# Formation energy, volume per atom and density calculated for crystals that contain platinum

The following table contains formation energy, volume per atom and density for 16 crystals that contain platinum. The values were calculated with VASP at the rev-vdW-DF2 level.

```
crystal     structure  formation energy (eV/atom)  volume per atom (Å³)  density (g/cm³)
PtTeSe         P6_3mc                      -0.053                 23.13            9.612
PtWTe2Se2        P2/m                      -0.101                 24.25            9.041
Pt4Te6SeS          Pm                      -0.258                 23.99            9.558
Pt2SnTe6        P-3m1                      -0.297                 26.92            8.736
Pt3Te2Se4       P-3m1                      -0.351                 22.10            9.654
HfPt2SnTe8       P2/m                      -0.352                 28.34            8.339
PtSn2Se4S2       P3m1                      -0.378                 23.19            6.465
PtWSe2S2         P3m1                      -0.380                 20.23            8.221
Ta2PtSnSe8       P3m1                      -0.528                 23.11            7.828
NbPtSe4        P2_1/m                      -0.573                 21.59            7.742
TiPtTe2Se2         Cm                      -0.655                 23.77            7.637
PtW3S8          P-6m2                      -0.667                 18.25            7.608
Al5Ni4Pt       P4/mmm                      -0.719                 12.46            7.530
ZrPt2SnS8          P2                      -0.757                 21.10            5.618
Zr2PtSe4S2       P3m1                      -1.101                 22.80            6.131
Hf2PtS6          C2/m                      -1.266                 20.93            6.563
```

The density ranges from 5.618 g/cm³ for ZrPt2SnS8 to 9.654 g/cm³ for Pt3Te2Se4. Crystals with a higher formation energy tend to have a higher density as well. Against this trend, the density of PtSn2Se4S2 (6.465 g/cm³) is lower than that of TiPtTe2Se2 (7.637 g/cm³), even though the formation energy of PtSn2Se4S2 (-0.378 eV/atom) is higher than that of TiPtTe2Se2 (-0.655 eV/atom). A further exception is given by PtWTe2Se2 and Pt3Te2Se4. The formation energy of PtWTe2Se2 (-0.101 eV/atom) is higher than that of Pt3Te2Se4 (-0.351 eV/atom), yet the density of PtWTe2Se2 (9.041 g/cm³) is lower than that of Pt3Te2Se4 (9.654 g/cm³). The mean density amounts to 8.940 g/cm³ among the 7 crystals that contain tellurium and to 7.078 g/cm³ among the rest.